**Crystals that contain potassium: volume per atom and band gap**

7 crystals that contain potassium. Columns: volume per atom and band gap. Values calculated with revPBE, run in SIESTA. Mean atomic mass is not a calculated result. It follows from the formula.

```
crystal          structure  mean atomic mass (u)  volume per atom (Å³)  band gap (eV)
K4HgAs2               R-3m                 72.40                 39.34            0.9
KLaHf2O6              Amm2                 63.10                 14.46            3.4
K3Sb              P6_3/mmc                 59.76                 45.83            0.5
KLiTa2O6                R3                 50.39                 13.04            2.7
K4ZnP2                R-3m                 40.53                 35.55            1.1
K3P               P6_3/mmc                 37.07                 37.68            0.3
KNbO3     cubic perovskite                 36.00                 13.32            1.4
```

Where the volume per atom is larger, the band gap is mostly smaller. Exception: K4HgAs2 has the larger volume per atom (39.34 Å³ vs 37.68 Å³ for K3P), but its band gap is larger (0.9 eV vs 0.3 eV). Calculated with revPBE, band gaps tend to come out smaller than in measurement. With revPBE, volumes usually come out a little large and densities a little low compared with measurement.